The 6 crystals that contain oxygen in the table below are compared by their maximum zone-centre phonon frequency without LO shift, minimum optical phonon frequency and band gap. Every entry is a calculated value, obtained with PBE+D3(BJ) as implemented in CP2K 2026.2.

| crystal | structure | max. phonon at Γ, no LO shift (cm⁻¹) | min. optical phonon at Γ (cm⁻¹) | band gap (eV) |
|---|---|---|---|---|
| CdO | P4_2/mnm | 478 | 18.71 | 0.0 |
| HgO2 | Pa-3 | 751 | 40.60 | 0.0 |
| ZnO | P4_2/mnm | 564 | 42.14 | 0.8 |
| SnTeO4 | Cmmm | 643 | 84.31 | 0.5 |
| CeO2 | fluorite | 409 | 297.51 | 1.9 |
| Li2O | antifluorite | 571 | 457.02 | 5.3 |

Crystals with a higher minimum optical phonon frequency tend, on the whole, to have a larger band gap as well. The trend fails for SnTeO4 against ZnO: SnTeO4 leads in minimum optical phonon frequency (84.31 cm⁻¹ against 42.14 cm⁻¹), but its band gap is smaller (0.5 eV against 0.8 eV).